The table below covers 15 films that contain indium and gives the surface energy and mean nearest-neighbour distance of each. PET-MAD-S 1.6 calculations in UPET 0.3.1 supply every value.

\begin{tabular}{lrrrr}
\hline
crystal & crystal structure & film & surface energy (J/m²) & mean nearest-neighbour distance (Å) \\
\hline
InCl(001) & Cmcm & 6.7 Å & 0.19 & 2.7810 \\
GaInSb2(11-20) & R3m & 4.5 Å & 0.41 & 2.6630 \\
In3Sb2As(010) & Imm2 & 20.3 Å & 0.45 & 2.7061 \\
LiIn(110) & CsCl type & 9.4 Å & 0.49 & 2.9859 \\
In5As3P2(11-20) & R3m & 8.5 Å & 0.61 & 2.5665 \\
InP(10-10) & wurtzite & 14.5 Å & 0.64 & 2.5219 \\
Ga5InAs6(010) & Cm & 12.2 Å & 0.64 & 2.4550 \\
MgAl2InSi2(100) & Pmn2\_1 & 4.0 Å & 0.68 & 2.5263 \\
InAu3(100) & Pmmn & 4.7 Å & 0.70 & 2.9302 \\
InAg3(111) & Cu3Au type & 9.6 Å & 0.71 & 2.9407 \\
GaInAsP(010) & Cm & 6.1 Å & 0.72 & 2.4324 \\
AlInTeC(11-20) & R3m & 5.8 Å & 0.86 & 2.1517 \\
InCuF4(100) & C2/m & 3.4 Å & 1.06 & 1.9887 \\
In2O3(0001) & R-3c & 12.1 Å & 1.40 & 2.0854 \\
InN(10-10) & wurtzite & 12.2 Å & 1.42 & 2.1088 \\
\hline
\end{tabular}

A higher surface energy generally goes with a smaller mean nearest-neighbour distance in this table. Compare InAg3(111) with In5As3P2(11-20): InAg3(111) has a higher surface energy (0.71 J/m² against 0.61 J/m²), and still its mean nearest-neighbour distance is larger (2.9407 Å against 2.5665 Å). The table's highest surface energy belongs to InN(10-10) (1.42 J/m²), its lowest to InCl(001) (0.19 J/m²).